Table of bulk modulus and density for crystals that contain hafnium

This table covers 18 crystals that contain hafnium. For each crystal it gives bulk modulus and density, as calculated with PET-MAD-S 1.6 in UPET.

```
crystal,structure,bulk modulus (GPa),density (g/cm³)
ZrHfGe2S8,P422,102.92,4.820
Rb2CaHfSe4,C2/m,39.86,5.022
HfSi4GeN8,P1,208.62,5.272
HfTiSe4,Pc,86.41,6.929
Ba2HfNbO6,P4/mmm,168.00,7.516
Hf3P4,C2/m,81.96,7.838
MgHfZn4,F-43m,86.49,7.977
Zr5HfN6,C2/m,209.17,8.233
HfTi2CN2,Immm,245.46,8.263
HfNbO4,Pc,222.92,8.280
HfTiNb2N4,Pmm2,235.40,9.048
Hf3Ti3CN5,P2/m,237.08,9.762
Zr4Hf3N7,Immm,214.36,9.916
Zr3Hf3C2N4,Amm2,210.35,10.087
Hf2Nb3N5,R-3m,231.43,10.459
HfTa3C4,P-43m,204.87,11.091
Hf2NbC2N,P3m1,239.69,11.394
ZrHf4CN4,Imm2,217.36,12.148
```

In most pairs of crystals, the one with the higher density also has the higher bulk modulus. The tendency fails for HfTa3C4 and HfTi2CN2. The density is 11.091 g/cm³ for HfTa3C4 and 8.263 g/cm³ for HfTi2CN2. The bulk modulus is 204.87 GPa for HfTa3C4 and 245.46 GPa for HfTi2CN2, so that of HfTa3C4 is lower. At 12.148 g/cm³, ZrHf4CN4 has the highest density in the table. At the other end stands ZrHfGe2S8, with 4.820 g/cm³.

A calculated crystal need not be one that can be made. Several of these exist only on paper.